**Calculated band gap, ionisation energy and electron affinity of films with (010) faces**

The following table contains calculated band gap, ionisation energy and electron affinity for 14 films with (010) faces. The calculations used HSE06@PBE as implemented in GPAW 26.7.0. These calculations used structures relaxed in advance with PBE.

```
crystal            crystal structure                   film  band gap (eV)  ionisation energy (eV)  electron affinity (eV)
LiSbSe2(010)                      Cm                  5.7 Å          1.278                   5.380                    4.10
Al2Ga4Sb4AsP(010)                  –  9 Å, P at the surface          1.252                   5.002                    3.75
GaAlN2(010)                   Pmc2_1                 16.5 Å          3.436                   6.647                    3.21
Cs6InAs3(010)                 P2_1/m                 12.9 Å          0.727                   2.193                    1.47
AlGa4As5(010)                     Cm                  6.1 Å          0.921                   5.444                    4.52
Si2Ge3Sn(010)                   Imm2       12.3 Å, H-capped          1.159                   4.508                    3.35
BiSeCl(010)                     Pnma                  4.2 Å          3.175                   6.418                    3.24
SiO2(010)                         Cc                  4.4 Å          7.274                   9.670                    2.40
K2NaAlAs2(010)                  Ibam                 22.7 Å          1.341                   2.398                    1.06
Si2Ge(010)                      Imm2       11.8 Å, H-capped          1.570                   4.909                    3.34
AlGa2InP4(010)                    Cm                  4.0 Å          2.783                   6.238                    3.45
Zn2SeS(010)                   Pmc2_1                  6.8 Å          2.806                   6.385                    3.58
ZnWO4(010)                      P2/c                 17.5 Å          4.754                   8.473                    3.72
Al4As3P(010)                      Cm                  4.0 Å          2.729                   6.168                    3.44
```

In this table the electron affinity and the band gap show no clear relation. Although their electron affinity is almost equal, 3.75 eV for Al2Ga4Sb4AsP(010) and 3.72 eV for ZnWO4(010), the two differ clearly in band gap: 1.252 eV against 4.754 eV. Of the crystals listed, AlGa4As5(010) has the largest electron affinity (4.52 eV) and K2NaAlAs2(010) the smallest (1.06 eV).